Table of maximum shift of a host atom and defect formation energy for copper interstitials

Listed are 12 copper interstitials with their maximum shift of a host atom and defect formation energy, as calculated with PBEsol in VASP 6.6.1.

\begin{tabular}{lrrrr}
\hline
crystal & crystal structure & defect & max. shift of a host atom (Å) & defect formation energy (eV) \\
\hline
CdO & wurtzite & Cu interstitial, cell of 37 atoms & 1.10 & 1.08 \\
AgReO4 & I4\_1/a & Cu interstitial, cell of 25 atoms & 0.50 & 1.76 \\
RbCu4S3 & P4/mmm & Cu interstitial, cell of 33 atoms & 0.34 & 0.71 \\
GaInO3 & R-3 & Cu interstitial, cell of 41 atoms & 0.25 & 3.25 \\
InCuSe2 & P-4m2 & Cu interstitial, cell of 33 atoms & 0.20 & 1.63 \\
WO3 & P-42\_1m & Cu interstitial, cell of 33 atoms & 0.19 & 1.45 \\
Si4SnC5 & R3m & Cu interstitial, cell of 41 atoms & 0.12 & 4.79 \\
Ta2O5 & Pbam & Cu interstitial, cell of 29 atoms & 0.11 & 2.28 \\
In2AsP & P-4m2 & Cu interstitial, cell of 33 atoms & 0.10 & 1.52 \\
MgCuSb & half-Heusler & Cu interstitial, cell of 25 atoms & 0.08 & 1.41 \\
Si & diamond & Cu interstitial, cell of 33 atoms & 0.07 & 1.31 \\
Al3AsP2 & P3m1 & Cu interstitial, cell of 25 atoms & 0.04 & 1.52 \\
\hline
\end{tabular}

The Cu interstitial in Si4SnC5 has the highest defect formation energy in the table, at 4.79 eV, and the Cu interstitial in RbCu4S3 the lowest, at 0.71 eV. No consistent connection between defect formation energy and maximum shift of a host atom appears in the table.

Defect energies are for neutral defects, with atoms exchanged with the pure elements.